### Table: density, elastic constant C11 and elastic constant C12 for crystals that contain carbon

The table below gives the density, elastic constant C11 and elastic constant C12 of 9 crystals that contain carbon, all calculated with MACE-MPA-0 in MACE.

| crystal | density (g/cm³) | C11 (GPa) | C12 (GPa) |
|---|---|---|---|
| ZrSi3Ge2C2 (P3m1) | 4.73 | 191.4 | 80 |
| GaCuC2O6 (R-3) | 4.17 | 188.8 | 82 |
| NbGaC2 (R3m) | 5.73 | 184.6 | 92 |
| AlNi3C (Pm-3m) | 6.68 | 333.5 | 111 |
| TiVC (P3m1) | 5.14 | 341.9 | 116 |
| ZrVC2 (R3m) | 4.98 | 250.2 | 153 |
| Ti2Mo2CN (I-4m2) | 6.64 | 417.9 | 158 |
| Ta3Nb3CN2 (P3m1) | 11.72 | 413.0 | 174 |
| Al4WC5 (R-3m) | 5.83 | 288.9 | 192 |

The density ranges from 4.17 g/cm³ for GaCuC2O6 to 11.72 g/cm³ for Ta3Nb3CN2. Crystals with a higher elastic constant C11 mostly have a higher density as well, though not without exceptions. ZrSi3Ge2C2 and NbGaC2 go against this. The elastic constant C11 of ZrSi3Ge2C2 is higher (191.4 GPa against 184.6 GPa), but its density is lower (4.73 g/cm³ against 5.73 g/cm³). Ti2Mo2CN and Ta3Nb3CN2 have nearly the same elastic constant C11 (417.9 GPa and 413.0 GPa) but clearly different densities (6.64 g/cm³ and 11.72 g/cm³).